Using GPAW 26.7.0 and WC, I worked out the mean nearest-neighbour distance, net spin moment per atom and density of states near the Fermi level of 7 crystals that contain gallium. The results are gathered in the table. Unlike the other values, the mean atomic mass comes straight from the chemical formula.

```
crystal             mean atomic mass (u)  mean nearest-neighbour distance (Å)  net moment per atom (μB)  DOS within 0.2 eV of the Fermi level (states/eV per atom)
MnGaPt2 (Heusler)                  128.7                                 2.67                       1.0                                                      0.513
MnGaPd2 (Heusler)                   84.4                                 2.65                       1.0                                                      0.486
MnGaNi2 (Heusler)                   60.5                                 2.48                       1.0                                                      0.684
GaFe3 (Cu3Au type)                  59.3                                 2.56                       1.7                                                      0.543
GaFe3 (P6_3/mmc)                    59.3                                 2.48                       1.6                                                      0.799
GaCo3N (Pm-3m)                      52.1                                 2.01                       0.5                                                      0.665
Mn3GaC (Pm-3m)                      49.3                                 2.05                       0.8                                                      0.710
```

Crystals with a larger mean nearest-neighbour distance mostly turn out to have a lower density of states near the Fermi level. The tendency does not hold for GaFe3 (P6_3/mmc) compared with GaCo3N. Although the mean nearest-neighbour distance of GaFe3 (P6_3/mmc) is larger (2.48 Å against 2.01 Å), its density of states near the Fermi level, 0.799 states/eV per atom, is higher than the 0.665 states/eV per atom of GaCo3N. GaFe3 (P6_3/mmc) has the highest density of states near the Fermi level here (0.799 states/eV per atom), while MnGaPd2 sits at the other end with 0.486 states/eV per atom.